# Crystals of two elements: density and mean nearest-neighbour distance

The table lists 16 crystals of two elements together with their density and mean nearest-neighbour distance, calculated with PET-OMAD-S in UPET 0.3.1. The column of mean atomic masses does not derive from the calculations. It follows from the composition given by the formula.

| crystal | structure | density (g/cm³) | mean nearest-neighbour distance (Å) | mean atomic mass (u) |
|---|---|---|---|---|
| WMo2 | CdI2 type | 13.449 | 2.72 | 125.2 |
| Ge9Sn | Imm2 | 5.369 | 2.47 | 77.2 |
| WS3 | Cmce | 4.865 | 2.22 | 70.0 |
| GeSn5 | F222 | 7.261 | 2.92 | 111.0 |
| TaGa | P6_3/mmc | 9.616 | 2.53 | 125.3 |
| Ta5Mo | Cmmm | 16.087 | 2.77 | 166.8 |
| MoN | wurtzite | 7.922 | 1.97 | 55.0 |
| WSe3 | ReO3 type | 5.994 | 2.44 | 105.2 |
| Au5As | R32 | 17.016 | 2.87 | 176.6 |
| Au7Pd | Cmmm | 18.577 | 2.84 | 185.7 |
| Si5Sn3 | Cm | 4.138 | 2.44 | 62.1 |
| LuRh2 | cubic Laves | 12.579 | 2.76 | 126.9 |
| NaSn | P4/mmm | 4.661 | 3.20 | 70.8 |
| Al2Mo | P4/mmm | 4.439 | 2.64 | 50.0 |
| ZrO2 | rutile | 5.370 | 2.10 | 41.1 |
| SiGe2 | P3m1 | 4.420 | 2.41 | 57.8 |

Of all crystals listed, NaSn has the largest mean nearest-neighbour distance (3.20 Å) and MoN the smallest (1.97 Å). A larger mean nearest-neighbour distance goes, as a rule, with a higher mean atomic mass. The tendency does not hold for NaSn and TaGa. With a mean nearest-neighbour distance of 3.20 Å, NaSn exceeds TaGa (2.53 Å), but the mean atomic mass of NaSn, 70.8 u, is lower than that of TaGa, 125.3 u.